# Calculated formation energy and density of crystals of three elements

Using SIESTA 5.4.2 at the vdW-DF-cx level, we obtained the formation energy and density of 10 crystals of three elements, as listed below. The mean atomic mass is not a calculated quantity but follows directly from the chemical formula.

| crystal | structure | formation energy (eV/atom) | density (g/cm³) | mean atomic mass (u) |
|---|---|---|---|---|
| Sc2Br3F3 | R3 | −3.1584 | 3.627 | 48.3 |
| WSiO5 | I4mm | −2.2542 | 4.624 | 41.7 |
| TlCuF4 | R-3m | −1.6142 | 7.190 | 57.3 |
| Cd2I3Cl | R-3m | −1.0650 | 5.290 | 106.8 |
| MgHgS2 | R3m | −0.9589 | 4.877 | 72.3 |
| Al6Co2Ni | P-3m1 | −0.3009 | 4.130 | 37.6 |
| Ge5Te2S3 | R-3m | −0.2875 | 5.234 | 71.5 |
| MgGeP2 | I-42d | −0.2810 | 2.892 | 39.7 |
| Li2CuP | Heusler | −0.2775 | 3.612 | 27.1 |
| Zn3In2Ni3 | Pmm2 | −0.0355 | 8.718 | 75.2 |

At 8.718 g/cm³, the density of Zn3In2Ni3 is the highest in the table. That of MgGeP2, 2.892 g/cm³, is the lowest. Across the table, mean atomic mass and density broadly rise together. Exceptions do occur. MgHgS2 has a higher mean atomic mass than TlCuF4 (72.3 u against 57.3 u), yet its density is lower (4.877 g/cm³ against 7.190 g/cm³). Although its atoms are heavier, MgHgS2 is the less dense of the two because they take up more room: 24.6 Å³ per atom against 13.2 Å³ for TlCuF4. Since density is mean atomic mass over volume per atom, the larger volume outweighs the higher mass.